Calculated change in volume per atom and substitution energy of tin-doped crystals

The change in volume per atom and substitution energy of 8 tin-doped crystals are shown below. They were computed with SevenNet at the SevenNet-l3i5 level.

```
crystal     crystal structure                      defect  change in volume (%)  substitution energy (eV)
NaBi2             cubic Laves  Sn-doped, cell of 24 atoms                −1.037                       0.0
Zr2CuSb3                P-4m2  Sn-doped, cell of 24 atoms                 0.271                       0.4
In4AsP3                    Cm  Sn-doped, cell of 32 atoms                 0.209                       0.5
AlInTe3                   R-3  Sn-doped, cell of 30 atoms                 1.935                       0.6
Rb2Sc2Bi2S             I4/mmm  Sn-doped, cell of 35 atoms                 0.135                       0.6
Si3Ge9N16                  P1  Sn-doped, cell of 28 atoms                 2.670                       1.3
TiSi                     Pnma  Sn-doped, cell of 32 atoms                 2.282                       1.9
AlN                  wurtzite  Sn-doped, cell of 48 atoms                 1.918                       4.2
```

The substitution energy ranges from 0.0 eV for Sn-doped NaBi2 to 4.2 eV for Sn-doped AlN. Most crystals with a larger change in volume per atom also show a higher substitution energy. The tendency does not hold for Sn-doped Zr2CuSb3 and Sn-doped Rb2Sc2Bi2S. The change in volume per atom of Sn-doped Zr2CuSb3 is larger: 0.271 % against 0.135 %. But its substitution energy is lower: 0.4 eV against 0.6 eV. Sn-doped AlInTe3 and Sn-doped AlN have nearly the same change in volume per atom, 1.935 % and 1.918 %. Their substitution energy differs clearly, at 0.6 eV and 4.2 eV.